### Substitution energy and distance to the site's neighbours of iodine-doped crystals

The table below gives the substitution energy and distance to the site's neighbours of 12 iodine-doped crystals, calculated with r2SCAN+D3(BJ) in VASP.

```
crystal	crystal structure	defect	substitution energy (eV)	mean distance to neighbours (Å)
Hf4TeSe7	P3m1	I-doped, cell of 36 atoms	0.60	2.98
HfSiTe	P4/nmm	I-doped, cell of 24 atoms	-0.04	2.99
TaW3Te2S6	P3m1	I-doped, cell of 36 atoms	-0.35	3.12
W3MoTe2Se6	Pmm2	I-doped, cell of 24 atoms	1.02	2.75
Ta2W2TeSe7	Cm	I-doped, cell of 24 atoms	0.29	2.78
Ga3InS4	P3m1	I-doped, cell of 32 atoms	1.70	2.99
Se	P3_221	I-doped, cell of 27 atoms	0.85	2.99
HfSnSe4	P-3m1	I-doped, cell of 24 atoms	0.54	2.96
HfSnSe2S2	P3m1	I-doped, cell of 24 atoms	1.08	2.95
HfTe2	CdI2 type	I-doped, cell of 27 atoms	-0.24	2.99
TeSe	P3_221	I-doped, +1.6% biaxial strain in the (0001) plane, cell of 24 atoms	0.67	3.03
H6C6Br3N	P2_1/m	I-doped, cell of 32 atoms	0.33	2.10
```

The substitution energy ranges from -0.35 eV for I-doped TaW3Te2S6 up to 1.70 eV for I-doped Ga3InS4. No clear relationship between the distance to the site's neighbours and the substitution energy emerges from this table. Among the crystals that contain tellurium, 7 in all, the mean substitution energy comes to 0.28 eV, whereas the other entries give a mean of 0.90 eV. The substitution energies of I-doped HfTe2 and I-doped TeSe, at -0.24 eV and 0.67 eV, are well apart, even though their distances to the site's neighbours are nearly equal at 2.99 Å and 3.03 Å.